# Calculated formation energy and volume per atom of crystals that contain zinc

We calculate the formation energy and volume per atom of 16 crystals that contain zinc with r2SCAN, using VASP, and collect the results in the table below. The mean atomic mass is not a result of the calculations. It follows directly from the formula.

```
crystal              mean atomic mass (u)  formation energy (eV/atom)  volume per atom (Å³)
ZnCu2PbS4 (Ama2)                    65.99                      -0.429                 20.57
MgHf2ZnO6 (R3)                      54.27                      -3.250                 11.42
ZnSe (P6_3mc)                       72.18                      -0.845                 22.78
Rb2ZnNiCl6 (P-3m1)                  50.77                      -1.648                 25.28
Zn2BeS3 (Imm2)                      39.33                      -1.048                 17.71
ZnAg2SnS4 (Ama2)                    66.01                      -0.471                 22.96
ZnAgF3 (Pnma)                       46.05                      -2.037                 12.44
MgZn3Cd2S6 (P31m)                   53.14                      -1.005                 21.93
ZnSiO3 (R32)                        28.29                      -2.295                  8.87
Zn2PdPtO4 (R-3m)                    62.03                      -0.929                 11.49
ZnCdTeSe (P3m1)                     96.09                      -0.666                 28.75
Sr3ZnO4 (Cmmm)                      49.03                      -2.490                 15.62
Zn3Hg3Te5O (P3m1)                  120.99                      -0.262                 29.09
Mg2ZnCdSe4 (P4/mmm)                 67.79                      -0.993                 20.85
MgTi2ZnO6 (C2/c)                    28.14                      -2.881                 12.27
Zn4Se3S (Cc)                        66.31                      -0.874                 21.89
```

The volume per atom ranges from 8.87 Å³ for ZnSiO3 up to 29.09 Å³ for Zn3Hg3Te5O. Sort the table by formation energy, and the volume per atom mostly increases along with it. The tendency breaks for ZnCu2PbS4 and Rb2ZnNiCl6. With -0.429 eV/atom against -1.648 eV/atom, the formation energy of ZnCu2PbS4 is higher, yet its volume per atom (20.57 Å³) is smaller than that of Rb2ZnNiCl6 (25.28 Å³). Zn2PdPtO4 and Zn2BeS3 also break the trend: Zn2PdPtO4 has the higher formation energy (-0.929 eV/atom against -1.048 eV/atom), yet its volume per atom is smaller (11.49 Å³ against 17.71 Å³).